### Values of maximum zone-centre phonon frequency without LO shift and minimum optical phonon frequency for crystals with the spinel structure

We calculated the maximum zone-centre phonon frequency without LO shift and minimum optical phonon frequency of 9 crystals with the spinel structure with PBEsol, using Quantum ESPRESSO, and collected the results in this table.

```
crystal,"max. phonon at Γ, no LO shift (cm⁻¹)",min. optical phonon at Γ (cm⁻¹)
Sc2ZnO4,622.6,110.2
Al2CoO4,753.4,192.7
Hf2SiN4,778.1,26.6
Cu2WO4,773.3,24.9
MgGa2O4,680.1,132.5
Cr2CdS4,380.6,95.7
CdAl2O4,761.6,136.5
Mg2SiSe4,387.3,63.2
In2CdO4,584.9,82.0
```

Among these, Al2CoO4 has the highest minimum optical phonon frequency (192.7 cm⁻¹) and Cu2WO4 has the lowest minimum optical phonon frequency (24.9 cm⁻¹). Sorting by minimum optical phonon frequency doesn't bring the maximum zone-centre phonon frequency without LO shift into any clear order here.